### Data for crystals of four elements: volume per atom, density of states near the Fermi level and density

The table below lists the volume per atom, density of states near the Fermi level and density of 16 crystals of four elements, as I calculated them with LDA in GPAW. Unlike the other columns, the mean atomic mass comes from the formula, not from the calculations.

<table>
<tr><th>crystal</th><th>structure</th><th>volume per atom (Å³)</th><th>mean atomic mass (u)</th><th>DOS within 0.2 eV of the Fermi level (states/eV per atom)</th><th>density (g/cm³)</th></tr>
<tr><td>FeNi4PdPt2</td><td>Pmmm</td><td>11.94</td><td>98.40</td><td>1.210</td><td>13.7</td></tr>
<tr><td>TiTaCo5Ru</td><td>Pmm2</td><td>11.46</td><td>78.07</td><td>1.121</td><td>11.3</td></tr>
<tr><td>CoNiIrMo</td><td>Pmmm</td><td>12.08</td><td>101.45</td><td>1.065</td><td>13.9</td></tr>
<tr><td>TaNbCo5Ru</td><td>Pmm2</td><td>11.74</td><td>83.70</td><td>0.975</td><td>11.8</td></tr>
<tr><td>Ti3Ta3SiGe2</td><td>P-62m</td><td>15.40</td><td>95.53</td><td>0.786</td><td>10.3</td></tr>
<tr><td>HfTaSiC</td><td>R3m</td><td>14.16</td><td>99.88</td><td>0.573</td><td>11.7</td></tr>
<tr><td>Ta2GeSnC2</td><td>P3m1</td><td>16.37</td><td>96.21</td><td>0.538</td><td>9.8</td></tr>
<tr><td>CrMoSe2C2</td><td>P2/m</td><td>13.93</td><td>54.99</td><td>0.474</td><td>6.6</td></tr>
<tr><td>TaNbVC3</td><td>I4mm</td><td>10.15</td><td>60.14</td><td>0.412</td><td>9.8</td></tr>
<tr><td>GeSnPb2C2</td><td>P3m1</td><td>20.47</td><td>104.96</td><td>0.400</td><td>8.5</td></tr>
<tr><td>SrTaSeO2</td><td>P4/mmm</td><td>16.52</td><td>75.91</td><td>0.305</td><td>7.6</td></tr>
<tr><td>La2GaAg4Pb</td><td>R-3m</td><td>21.50</td><td>123.28</td><td>0.302</td><td>9.5</td></tr>
<tr><td>Ga3Au2Ir2Sn3</td><td>Pm</td><td>18.92</td><td>134.37</td><td>0.281</td><td>11.8</td></tr>
<tr><td>Pd2Pt2Si3Ge</td><td>Pm</td><td>14.78</td><td>94.99</td><td>0.252</td><td>10.7</td></tr>
<tr><td>Si2GeSnC2</td><td>P3m1</td><td>15.04</td><td>45.26</td><td>0.139</td><td>5.0</td></tr>
<tr><td>Ga3AsPN</td><td>P3m1</td><td>17.74</td><td>54.85</td><td>0.084</td><td>5.1</td></tr>
</table>

In this table the highest density of states near the Fermi level belongs to FeNi4PdPt2, with 1.210 states/eV per atom, and the lowest density of states near the Fermi level to Ga3AsPN, with 0.084 states/eV per atom. Where the density is higher, the density of states near the Fermi level tends to be higher too. The tendency does not hold for Ga3Au2Ir2Sn3 and Ta2GeSnC2. The density of Ga3Au2Ir2Sn3 is higher (11.8 g/cm³ against 9.8 g/cm³), but its density of states near the Fermi level (0.281 states/eV per atom) is lower than that of Ta2GeSnC2 (0.538 states/eV per atom). I find another exception in Pd2Pt2Si3Ge versus CrMoSe2C2. The density is higher for Pd2Pt2Si3Ge, 10.7 g/cm³ against 6.6 g/cm³, but the density of states near the Fermi level of Pd2Pt2Si3Ge (0.252 states/eV per atom) is lower than that of CrMoSe2C2 (0.474 states/eV per atom). Separating out the 3 crystals that contain cobalt gives a mean density of states near the Fermi level of 1.054 states/eV per atom for them and 0.443 states/eV per atom for the rest. LDA usually gives volumes slightly smaller than measured, and so densities slightly too high.